# Mean nearest-neighbour distance, work function and surface energy, films with (010) faces that contain molybdenum

The mean nearest-neighbour distance, work function and surface energy of 10 films with (010) faces that contain molybdenum were calculated with PBE, using Quantum ESPRESSO, and are given in the table.

\begin{tabular}{lrrrrr}
\hline
crystal & crystal structure & film & mean nearest-neighbour distance (Å) & work function (eV) & surface energy (J/m²) \\
\hline
Mo2C(010) & Pbcn & 9.1 Å & 2.0786 & 4.2 & 2.990 \\
MoSiGe(010) & P2\_1/m & 3.4 Å & 2.4702 & 4.5 & 1.832 \\
WMoSi4(010) & Pmmn & 7.9 Å & 2.5456 & 4.5 & 2.358 \\
W2MoSi5Ge(010) & Cm & 6.9 Å & 2.5511 & 4.3 & 2.119 \\
TaWMo(010) & Fmm2 & 4.6 Å & 2.6210 & 4.6 & 2.780 \\
NbMo(010) & Cmmm & 4.6 Å & 2.6635 & 4.5 & 2.447 \\
NbW2Mo2(010) & Cm & 9.0 Å & 2.6788 & 4.6 & 2.912 \\
WMo(010) & Cmmm & 11.2 Å & 2.6866 & 4.6 & 3.043 \\
TiMo2(010) & Fmmm & 6.9 Å & 2.6885 & 4.7 & 2.489 \\
W5Mo(010) & Cmmm & 9.0 Å & 2.6910 & 4.9 & 3.202 \\
\hline
\end{tabular}

Work function is largest for W5Mo(010) (4.9 eV) and smallest for Mo2C(010) (4.2 eV). Crystals with a larger work function mostly have a larger mean nearest-neighbour distance, with some exceptions. Compare MoSiGe(010) and W2MoSi5Ge(010). MoSiGe(010) has a larger work function (4.5 eV vs 4.3 eV), but its mean nearest-neighbour distance is smaller: 2.4702 Å vs 2.5511 Å.